The mean nearest-neighbour distance, surface energy, work function and density of states near the Fermi level given here for 6 films with (010) faces that contain oxygen are calculated values, obtained with PBEsol in Quantum ESPRESSO.

```
crystal        crystal structure    film  mean nearest-neighbour distance (Å)  surface energy (J/m²)  work function (eV)  DOS within 0.2 eV of the Fermi level (states/eV per atom)
TiNbO4(010)                 Pnc2   7.0 Å                                1.861                  1.258                4.60                                                        0.4
TiVO4(010)                  Cmmm   9.8 Å                                1.874                  0.534                5.24                                                        0.3
HfTiW2O8(010)               Cmmm   6.9 Å                                1.937                  0.979                5.10                                                        0.6
IrWO4(010)                  Cmmm  10.0 Å                                1.957                  1.102                4.78                                                        0.4
Ag3O4(010)                P2_1/c  13.8 Å                                2.018                  1.048                6.14                                                        0.6
Sr2CuO3(010)                Immm   3.9 Å                                2.059                  1.017                3.44                                                        0.7
```

The density of states near the Fermi level ranges from 0.3 states/eV per atom for TiVO4(010) to 0.7 states/eV per atom for Sr2CuO3(010). In most cases, the density of states near the Fermi level is higher where the mean nearest-neighbour distance is larger. One departure is seen for TiVO4(010), whose mean nearest-neighbour distance of 1.874 Å is larger than the 1.861 Å of TiNbO4(010), while its density of states near the Fermi level of 0.3 states/eV per atom is lower than the 0.4 states/eV per atom of TiNbO4(010). The 3 crystals that contain titanium have a mean density of states near the Fermi level of 0.4 states/eV per atom, against 0.6 states/eV per atom for the remaining ones.